The Fermi velocity and density of states near the Fermi level of crystals that contain zirconium

Calculations with GPAW at the LDA level furnish the Fermi velocity and density of states near the Fermi level of the 10 crystals that contain zirconium collected in the following table. The calculations start from structures that had been relaxed with PBE. Unlike the other columns, the mean atomic mass is fixed by the formula alone and was not calculated.

| crystal | mean Fermi velocity (×10⁵ m/s) | DOS within 0.2 eV of the Fermi level (states/eV per atom) | mean atomic mass (u) |
|---|---|---|---|
| ZrN (NiAs type) | 4.6 | 0.3 | 52.6 |
| ZrHfN2 (P4/mmm) | 9.9 | 0.3 | 74.4 |
| ZrCrN2 (P4/mmm) | 5.3 | 0.4 | 42.8 |
| ZrTiN2 (R-3m) | 6.7 | 0.4 | 41.8 |
| ZrTiN2 (P4/mmm) | 7.2 | 0.4 | 41.8 |
| ZrTaSiC (R3m) | 4.0 | 0.6 | 78.1 |
| ZrMoCN (P3m1) | 3.1 | 0.7 | 53.3 |
| ScZr2Al (Heusler) | 2.5 | 1.0 | 63.6 |
| Zr2HfAl (Heusler) | 2.5 | 1.4 | 97.0 |
| Zr2TiAl (Heusler) | 1.9 | 1.5 | 64.3 |

Those crystals that contain aluminium, 3 in number, average 1.3 states/eV per atom in density of states near the Fermi level, whereas the rest average 0.4 states/eV per atom. Taken as a whole, the table shows the density of states near the Fermi level decreasing as the Fermi velocity increases, albeit not in every case. Compare ZrTiN2 (P4/mmm) with ZrN: the Fermi velocity is higher for ZrTiN2 (P4/mmm) (7.2 ×10⁵ m/s, against 4.6 ×10⁵ m/s), whereas the density of states near the Fermi level is higher (0.4 states/eV per atom, against 0.3 states/eV per atom).